## Comparing formation energy and lattice parameter a across crystals of space group R-3c that contain oxygen

We calculated the formation energy and lattice parameter a of 8 crystals of space group R-3c that contain oxygen with HSE06. The calculations were run in VASP. The results are in the table.

| crystal | formation energy (eV/atom) | a (Å) |
|---|---|---|
| LaScO3 | -3.71 | 5.7600 |
| LaGaO3 | -2.85 | 5.5318 |
| In2O3 | -1.65 | 5.4997 |
| LaAlO3 | -3.50 | 5.3592 |
| AlBiO3 | -2.10 | 5.3499 |
| ScAlO3 | -3.37 | 5.1180 |
| Ga2O3 | -1.96 | 4.9891 |
| Al2O3 | -3.20 | 4.7540 |

- The largest lattice parameter a belongs to LaScO3, with 5.7600 Å. The smallest lattice parameter a belongs to Al2O3, with 4.7540 Å.
- Looking at the formation energy and the lattice parameter a together, we find no clear relation between them.
- We can follow one element down its group: Al2O3 4.7540 Å, Ga2O3 4.9891 Å, In2O3 5.4997 Å. The lattice parameter a grows from each crystal to the next.